Calculations with PBEsol in the unnamed code supply the minimum direct gap, elastic constant C13, minimum optical phonon frequency and maximum zone-centre phonon frequency without LO shift of 10 crystals that contain indium, and these values make up the table below.

| crystal | structure | minimum direct gap (eV) | C13 (GPa) | min. optical phonon at Γ (cm⁻¹) | max. phonon at Γ, no LO shift (cm⁻¹) |
|---|---|---|---|---|---|
| CaGaInTe4 | I-4 | 0.784 | 19.79 | 52 | 208.28 |
| Y2GaInO6 | R3 | 3.623 | 104.21 | 143 | 608.97 |
| Al3GaIn2P6 | P3m1 | 1.106 | 41.10 | 41 | 450.83 |
| ScAl2InO6 | R3 | 3.529 | 96.45 | 169 | 684.20 |
| ScInS2 | P6_3/mmc | 1.206 | 30.50 | 37 | 360.10 |
| ThIn4C4 | I4/m | 0.615 | 56.59 | −51 | 572.67 |
| GaIn5P6 | P31m | 0.723 | 37.10 | 53 | 347.89 |
| YScInN3 | I4mm | 0.586 | 122.37 | 97 | 577.29 |
| Sc2AlIn2N5 | R3m | 2.216 | 101.41 | 84 | 655.59 |
| InAlN2 | P4/mmm | 2.415 | 148.24 | −111 | 626.61 |

In most cases, the crystals whose elastic constant C13 is higher are also those whose maximum zone-centre phonon frequency without LO shift is higher. The tendency does not hold in every case. Compare YScInN3 and ScAl2InO6: the former has the higher elastic constant C13 (122.37 GPa against 96.45 GPa), but its maximum zone-centre phonon frequency without LO shift is lower (577.29 cm⁻¹ against 684.20 cm⁻¹). Averaged over the 3 crystals that contain nitrogen, the elastic constant C13 is 124.01 GPa. For the remaining crystals the mean is 55.11 GPa. The negative entries in the table are to be read as imaginary frequencies. A structure that shows such a frequency is not stable in the form considered.